## Calculated elastic constant C33 and formation energy of crystals that contain phosphorus

Below are 11 crystals that contain phosphorus with their elastic constant C33 and formation energy. The values come from calculations with PET-OMat-S, run in UPET.

```
crystal            C33 (GPa)  formation energy (eV/atom)
Ca2PH (P3m1)           35.11                       −0.83
ScCo3P2 (P6/mmm)      380.45                       −0.75
Al5BiP4 (I-4)         110.58                       −0.44
TaVP2 (P4/mmm)        372.05                       −0.44
Al3In2As3P2 (R3m)     126.86                       −0.39
CrWPN (P3m1)          475.25                       −0.30
In7As5P2 (R3m)        100.11                       −0.23
Ga7Sb3P4 (R3m)        118.31                       −0.22
SrGeP2 (P3m1)         101.53                       −0.16
AlGaAsP3 (P3m1)        89.69                       −0.16
AlTlAsP (R3m)         112.82                       −0.13
```

- Sorting these crystals by formation energy gives no clear order in elastic constant C33.
- Of these crystals, AlTlAsP has the highest formation energy, at −0.13 eV/atom. Ca2PH has the lowest formation energy, at −0.83 eV/atom.
- Averaged over the 4 crystals that contain arsenic, the formation energy is −0.23 eV/atom. For the others it is −0.45 eV/atom.